# Calculated substitution energy, change in volume per atom and distance to the site's neighbours of gallium-doped crystals

The table below lists the substitution energy, change in volume per atom and distance to the site's neighbours of 19 gallium-doped crystals, and every value in it was calculated with PET-OMat-S in UPET 0.3.1.

```
crystal    crystal structure                                                               defect  substitution energy (eV)  change in volume (%)  mean distance to neighbours (Å)
BeF2                  P6_222                                           Ga-doped, cell of 27 atoms                       4.6                  4.13                            2.008
Si3N4                 P6_3/m                                           Ga-doped, cell of 28 atoms                       3.1                  2.42                            1.887
MoSiC2                P6_3mc                                           Ga-doped, cell of 32 atoms                       1.4                  1.46                            2.027
Li2CdPd              Heusler                                           Ga-doped, cell of 32 atoms                       0.5                  1.03                            2.743
Cu                       fcc                                           Ga-doped, cell of 27 atoms                      -0.4                  1.03                            2.578
ZrHfGe2O8                I-4                                           Ga-doped, cell of 24 atoms                       1.4                  1.01                            1.880
LaCu2Si2              I4/mmm                                           Ga-doped, cell of 25 atoms                       0.4                  0.83                            2.500
WSi2                  P6_222                                           Ga-doped, cell of 27 atoms                       0.3                  0.62                            2.660
Mo5Si3                I4/mcm                                           Ga-doped, cell of 32 atoms                       0.9                  0.53                            2.606
SiGe4Sn3               P-43m                                           Ga-doped, cell of 32 atoms                      -0.3                  0.42                            2.527
Ni2Ge               P6_3/mmc                                           Ga-doped, cell of 36 atoms                      -0.2                 -0.03                            2.550
Ge                  P6_3/mmc                                           Ga-doped, cell of 36 atoms                       0.1                 -0.09                            2.472
Al5Cd2                I4/mmm                                           Ga-doped, cell of 35 atoms                      -0.1                 -0.67                            3.009
Ba2SnO4               I4/mmm                                           Ga-doped, cell of 35 atoms                       1.2                 -1.30                            2.065
AlInSbAs                 R3m                                           Ga-doped, cell of 28 atoms                       0.0                 -1.47                            2.585
Zn3CdSO3                  Pm  Ga-doped, +1.5% biaxial strain in the (001) plane, cell of 32 atoms                      -0.7                 -1.69                            2.040
Ti3In               P6_3/mmc                                           Ga-doped, cell of 24 atoms                      -0.6                 -1.74                            2.886
Li2InPd                F-43m                                           Ga-doped, cell of 32 atoms                      -0.2                 -1.76                            2.643
MgZn2CdO4               Amm2                                           Ga-doped, cell of 32 atoms                      -1.5                 -1.88                            1.903
```

Of all the crystals listed, Ga-doped BeF2 has the highest substitution energy (4.6 eV) and Ga-doped MgZn2CdO4 the lowest (-1.5 eV). There is a clear trend between the substitution energy and the change in volume per atom. On the whole, the crystals with a higher substitution energy also show a larger change in volume per atom. Not every pair follows the trend, however. Ga-doped Ba2SnO4 has a higher substitution energy than Ga-doped Cu, with 1.2 eV compared with -0.4 eV, but its change in volume per atom of -1.30 % is smaller than the 1.03 % of Ga-doped Cu. The defect energies shown are for neutral defects, with atoms exchanged with the pure elements.